With VASP 6.6.1, the ionisation energy, electron affinity and minimum direct gap were computed at the HSE06 level for 12 films that contain yttrium, which are collected in the following table. Relaxed structures from PBEsol served as input for the calculations reported here.

```
crystal	crystal structure	film	ionisation energy (eV)	electron affinity (eV)	minimum direct gap (eV)
YSc2Cu3O6(11-20)	–	10 Å, Y at the surface	3.909	1.14	2.903
YAl2N3(110)	Cmc2_1	15.0 Å	4.459	1.45	3.010
Y2Al5In3N10(11-20)	–	8 Å, Y at the surface	4.251	1.84	2.410
YSc2InN4(100)	I-4m2	11.6 Å	4.249	2.28	1.966
YSc2AlN4(010)	Cm	7.9 Å	3.760	2.44	1.563
YScIn2N4(11-20)	–	7 Å, Y at the surface	4.789	2.64	2.205
Y2TeO2(100)	I4/mmm	3.9 Å	4.967	2.94	2.032
YInTeSe(11-20)	R3m	4.2 Å	5.343	3.01	2.333
YInP2(110)	–	8 Å, Y at the surface	4.708	3.59	1.314
YVO4(100)	I4_1/amd	10.7 Å	8.353	4.05	4.522
YAgTe2(100)	P-42_1m	17.3 Å	5.682	4.35	1.331
YAl4N5(100)	C2/m	13.0 Å	6.009	4.75	1.686
```

The ionisation energy and the electron affinity largely increase together: the larger the electron affinity, the higher the ionisation energy in most cases. One deviation is found for YSc2AlN4(010) and YAl2N3(110). The electron affinity is 2.44 eV for YSc2AlN4(010) and 1.45 eV for YAl2N3(110), while the ionisation energy is 3.760 eV and 4.459 eV, so the ionisation energy of YSc2AlN4(010) is lower despite its larger electron affinity. A further exception is found for YInP2(110) and Y2TeO2(100): the electron affinity of YInP2(110) is larger (3.59 eV against 2.94 eV), yet its ionisation energy is lower (4.708 eV against 4.967 eV). The 4 crystals that contain scandium have a mean ionisation energy of 4.177 eV, the remaining ones a mean of 5.471 eV.